## Basal-plane Drude plasma energy, longitudinal speed of sound and Debye temperature of crystals that contain nickel

Here are the basal-plane Drude plasma energy, longitudinal speed of sound and Debye temperature for 19 crystals that contain nickel. All values were calculated with PBEsol, using the unnamed plane-wave code.

```
crystal    structure  basal-plane Drude plasma energy (eV)  longitudinal speed of sound (km/s)  elastic Debye temperature (K)
TiAlNiIr        P4mm                                 4.460                                5.51                            389
TiAlNiRh        P4mm                                 3.676                                6.05                            413
Al3CoNiRu       P3m1                                 4.339                                6.90                            550
NiCu2Ru       I4/mmm                                 3.650                                5.47                            378
Ti3Ni2Mo      P4/mmm                                 4.613                                5.78                            368
Mg2Ni3B         R-3m                                 3.004                                6.80                            562
Al3NiCuIr       P4mm                                 5.033                                5.90                            464
NiCu2Pt       P4/mmm                                 6.378                                4.84                            338
Al3CoNiPt       P4mm                                 5.039                                5.76                            422
Al3NiCu2       P-3m1                                 6.708                                6.24                            467
Al3NiAgIr       P4mm                                 5.129                                5.30                            387
Al3NiAg2      P4/mmm                                 6.462                                5.14                            335
InNi2Au       P4/mmm                                 3.151                                4.55                            319
NiCu          P4/mmm                                 6.097                                5.61                            417
Al3NiPtIr       P4mm                                 5.361                                5.25                            368
HfNiGe        P6_3mc                                 2.203                                5.04                            384
In3NiCu         P3m1                                 6.058                                4.21                            281
TaAl3Ni2      P4/mmm                                 4.720                                6.03                            466
In2Ni3Au      P6/mmm                                 4.325                                4.31                            280
```

The basal-plane Drude plasma energy ranges from 2.203 eV for HfNiGe to 6.708 eV for Al3NiCu2. I don't see a clear connection between the basal-plane Drude plasma energy and the longitudinal speed of sound in these results.

Compare Al3CoNiRu and In2Ni3Au. Their basal-plane Drude plasma energies are 4.339 eV and 4.325 eV, nearly equal, but their longitudinal speeds of sound are 6.90 km/s and 4.31 km/s. Taking the 6 crystals that contain copper on their own, their basal-plane Drude plasma energy averages 5.654 eV, against 4.345 eV for the rest.